Point defects in crystals that contain oxygen: calculated maximum gap near the Fermi level and maximum atomic spin moment

For 21 point defects in crystals that contain oxygen I computed maximum gap near the Fermi level and maximum atomic spin moment at the HSE06 level in the unnamed code. The table gives the values. All structures used here had first been relaxed with r2SCAN.

| crystal | crystal structure | defect | max. gap near the Fermi level (eV) | max. spin moment of an atom (μB) |
|---|---|---|---|---|
| BiFeO3 | R3c | Mn-doped, cell of 30 atoms | 2.65 | 3.928 |
| LiCr3O8 | Pnnm | O interstitial, cell of 49 atoms | 2.73 | 2.397 |
| Ca2VO3 | C2/m | O vacancy (next to 3 Ca and 3 V), cell of 47 atoms | 2.66 | 2.390 |
| Ni2SiO4 | spinel | Nb-doped, cell of 28 atoms | 3.10 | 1.738 |
| Ta2O5 | Cmmm | C-doped, cell of 28 atoms | 2.10 | 1.082 |
| SiGe3O8 | C2/m | Ge vacancy (site 1 of 2), cell of 47 atoms | 2.26 | 0.667 |
| ThHf2O6 | P-31m | 5.56% N | 2.79 | 0.663 |
| V2O5 | C2/c | Mo-doped, cell of 42 atoms | 1.57 | 0.654 |
| MgO2 | Pa-3 | Br-doped, cell of 48 atoms | 3.18 | 0.595 |
| SrBiClO2 | Cmcm | 16.7% Se | 3.18 | 0.588 |
| ZrO2 | Pca2_1 | 12.5% Cd | 3.78 | 0.540 |
| SnO2 | rutile | 3.12% As | 1.07 | 0.482 |
| YTaO4 | C2/c | Ba-doped, cell of 24 atoms | 3.49 | 0.482 |
| ZnWO4 | P2/c | P-doped, cell of 24 atoms | 1.93 | 0.313 |
| Al5HO8 | P6_3mc | Zn-doped, cell of 28 atoms | 5.30 | 0.265 |
| InGaZnO4 | R3m | Na-doped, cell of 49 atoms | 2.58 | 0.262 |
| GaAgO2 | Pna2_1 | Cd-doped, cell of 32 atoms | 1.01 | 0.235 |
| Sn2O3 | – | Sb-doped, sheet, cell of 30 atoms | 1.20 | 0.189 |
| CaWO4 | I4_1/a | Bi-doped, cell of 48 atoms | 4.33 | 0.187 |
| Li2O | antifluorite | 2.5% Cd | 4.08 | 0.126 |
| BaO2 | I4/mmm | far pair of B dopants, cell of 24 atoms | 2.78 | 0.081 |

In this table, knowing the maximum atomic spin moment of a crystal tells me little about its maximum gap near the Fermi level. Of all the crystals, Mn-doped BiFeO3 has the largest maximum atomic spin moment, at 3.928 μB, and BaO2 (far pair of B dopants) has the smallest, at 0.081 μB. The maximum atomic spin moment hardly separates Zn-doped Al5HO8 from Na-doped InGaZnO4 (0.265 μB against 0.262 μB). The maximum gap near the Fermi level, however, does: 5.30 eV for Zn-doped Al5HO8, 2.58 eV for Na-doped InGaZnO4.